# Crystals of space group P4/mmm that contain carbon: elastic constant C13 and volume per atom

The table below lists the elastic constant C13 and volume per atom of 11 crystals of space group P4/mmm that contain carbon, all calculated with PET-OMat-S in UPET. As with any calculation of this kind, it remains open whether all of these crystals can be made, and some of them exist only on paper.

| crystal | C13 (GPa) | volume per atom (Å³) |
|---|---|---|
| Mn6ZnAgC2 | 58 | 11.733 |
| Ta3NbC4 | 142 | 11.277 |
| Mn6Ni2CN | 49 | 11.430 |
| HfTa3C4 | 123 | 11.508 |
| SrGaCO2 | 68 | 13.415 |
| ZrHfC2 | 108 | 12.793 |
| ZrCrCN | 91 | 11.192 |
| NbWC2 | 153 | 10.932 |
| Sc6AlGaC2 | 40 | 18.200 |
| Zr2CN | 106 | 12.582 |
| Y6AlGaC2 | 29 | 23.096 |

Looking at the volume per atom, the extremes are Y6AlGaC2 at 23.096 Å³ and NbWC2 at 10.932 Å³. The elastic constant C13 and the volume per atom broadly run against each other here: where the first is higher, the second is usually smaller. This does not hold for ZrHfC2 and Mn6Ni2CN: the elastic constant C13 of ZrHfC2 is higher (108 GPa compared with 49 GPa), but its volume per atom is larger, 12.793 Å³ against 11.430 Å³. Likewise, the elastic constant C13 of HfTa3C4 is higher than that of ZrCrCN (123 GPa compared with 91 GPa), although its volume per atom (11.508 Å³) is larger than the 11.192 Å³ found for ZrCrCN. The mean volume per atom is 18.237 Å³ over the 3 crystals that contain gallium and 11.681 Å³ over the others.